The table below lists the density of states near the Fermi level and Fermi velocity of 17 elemental crystals, calculated with LDA+SOC in Elk. All calculations start from structures previously relaxed with PBE.

\begin{tabular}{lrr}
\hline
crystal & DOS within 0.2 eV of the Fermi level (states/eV per atom) & mean Fermi velocity (×10⁵ m/s) \\
\hline
In (Pm-3m) & 0.6 & 12.793 \\
Sb (fcc) & 0.7 & 13.016 \\
Bi (Pm-3m) & 0.6 & 12.114 \\
Cu (hcp) & 0.3 & 9.521 \\
Au (bcc) & 0.3 & 13.013 \\
Fe (bcc) & 1.0 & 3.750 \\
W (bcc) & 0.5 & 7.735 \\
Co (fcc) & 1.2 & 3.483 \\
Ti (bcc) & 2.3 & 3.003 \\
Au (fcc) & 0.3 & 12.545 \\
Nb (bcc) & 1.6 & 5.482 \\
Al (fcc) & 0.4 & 15.178 \\
Ti (fcc) & 1.7 & 3.424 \\
Ag (hcp) & 0.3 & 12.492 \\
Mo (bcc) & 0.6 & 7.699 \\
Ni (fcc) & 1.8 & 2.703 \\
Ta (bcc) & 1.4 & 5.719 \\
\hline
\end{tabular}

There is a general trend for the Fermi velocity to fall as the density of states near the Fermi level rises, although it does not hold for every crystal. Compare Sb and Cu. The density of states near the Fermi level of Sb (0.7 states/eV per atom) is higher than that of Cu (0.3 states/eV per atom), but the Fermi velocity of Sb (13.016 ×10⁵ m/s) is higher than that of Cu (9.521 ×10⁵ m/s).